The following table gives calculated values for the band gap and effective hole mass of 14 crystals of space group P3m1. The calculations were carried out in GPAW 26.7.0 with GLLB-SC. It should be mentioned that the crystal structures were taken from an earlier relaxation with PBE. The mean atomic mass is included for comparison. It is fixed by the formula and is not a computed result.

```
crystal,band gap (eV),hole mass (mₑ),mean atomic mass (u)
AlGaInP3,1.82,0.29,50.74
Mg3HgS4,2.52,0.57,50.22
Al3SbAs2,1.44,0.26,58.76
Zn5PbSe6,1.75,0.52,83.99
Sr3SiSe,1.75,0.76,73.98
MgZn2CdS4,2.97,0.63,49.46
Al2GaP3,2.74,0.32,36.10
Al5GaN6,5.23,0.81,24.06
Zn3CdS4,2.80,0.57,54.60
ZnBeCdTe3,1.80,0.29,94.93
Al2GaSb3,0.80,0.12,81.49
ZnBeCdS3,3.15,0.58,47.16
HfSi7C8,1.82,0.83,29.45
AlGaBN3,4.91,0.82,24.92
```

There is a general tendency for the band gap to be smaller where the mean atomic mass is higher. Not every crystal fits this picture. For Zn3CdS4 the mean atomic mass is 54.60 u, which is higher than the 29.45 u of HfSi7C8, but for HfSi7C8 the band gap is 1.82 eV, and that of Zn3CdS4, 2.80 eV, is larger. The band gap ranges from 0.80 eV for Al2GaSb3 to 5.23 eV for Al5GaN6.